The table below lists the density of states near the Fermi level, change in volume per atom and distance to the site's neighbours of 9 point defects in crystals that contain oxygen, all calculated with PBE+D3(BJ) in VASP.

| crystal | crystal structure | defect | DOS within 0.4 eV of the Fermi level (states/eV per atom) | change in volume (%) | mean distance to neighbours (Å) |
|---|---|---|---|---|---|
| LiO8 | C2/m | N-doped, cell of 36 atoms | 0.28 | 1.5 | 1.15 |
| VWO4 | P-6m2 | F-doped, cell of 24 atoms | 0.26 | 0.6 | 2.12 |
| CdSn5O6 | Pm | 8.33% N | 0.13 | −0.8 | 2.19 |
| CuSnO2 | P4mm | In-doped, cell of 32 atoms | 0.28 | 4.4 | 2.22 |
| PtRhO4 | P3m1 | P-doped, cell of 24 atoms | 0.53 | 2.0 | 2.27 |
| SnO | P4/nmm | 12.5% In | 0.12 | −2.2 | 2.32 |
| PtIrO4 | P-3m1 | 6.25% Cl, −1.6% biaxial strain in the (0001) plane | 0.46 | 5.0 | 2.39 |
| GaAgSO | Pmm2 | 12.5% Cl | 0.08 | 1.4 | 2.67 |
| Sr2CuBr2O2 | I4/mmm | Te-doped, cell of 35 atoms | 0.22 | 0.9 | 3.08 |

The change in volume per atom and the density of states near the Fermi level broadly rise together: a larger change in volume per atom usually comes with a higher density of states near the Fermi level. GaAgSO with 12.5% Cl and F-doped VWO4 go against this tendency: with a change in volume per atom of 1.4 %, GaAgSO with 12.5% Cl exceeds F-doped VWO4 (0.6 %) in this respect, yet its density of states near the Fermi level, 0.08 states/eV per atom, is lower than that of F-doped VWO4, 0.26 states/eV per atom. At one end of the range sits P-doped PtRhO4, whose density of states near the Fermi level is 0.53 states/eV per atom, and at the other end sits GaAgSO with 12.5% Cl, with 0.08 states/eV per atom.